## Mean nearest-neighbour distance, formation energy and lattice parameter c of crystals of space group Pmc2_1 that contain nitrogen

Below are 8 crystals of space group Pmc2_1 that contain nitrogen. For each, the table gives mean nearest-neighbour distance, formation energy and lattice parameter c, calculated with PET-OMat-S in UPET.

| crystal | mean nearest-neighbour distance (Å) | formation energy (eV/atom) | c (Å) |
|---|---|---|---|
| B2PN | 1.6974 | -0.3950 | 4.77 |
| InAlN2 | 1.9735 | -0.6760 | 5.42 |
| AlGaPN | 2.0686 | -0.5704 | 5.75 |
| AlGaAsN | 2.0886 | -0.4508 | 5.87 |
| Ga2PN | 2.0950 | -0.3059 | 5.81 |
| Ga2AsN | 2.1269 | -0.2078 | 5.93 |
| AlGaSbN | 2.1463 | -0.2211 | 6.49 |
| In2AsN | 2.3263 | 0.0186 | 6.46 |

Look at mean nearest-neighbour distance and formation energy side by side. A larger mean nearest-neighbour distance usually comes with a higher formation energy. Not every crystal fits. AlGaPN has a larger mean nearest-neighbour distance than B2PN (2.0686 Å against 1.6974 Å), but a lower formation energy (-0.5704 eV/atom against -0.3950 eV/atom). Here is a group series: AlGaPN -0.5704 eV/atom, AlGaAsN -0.4508 eV/atom, AlGaSbN -0.2211 eV/atom. The formation energy increases from each crystal to the next.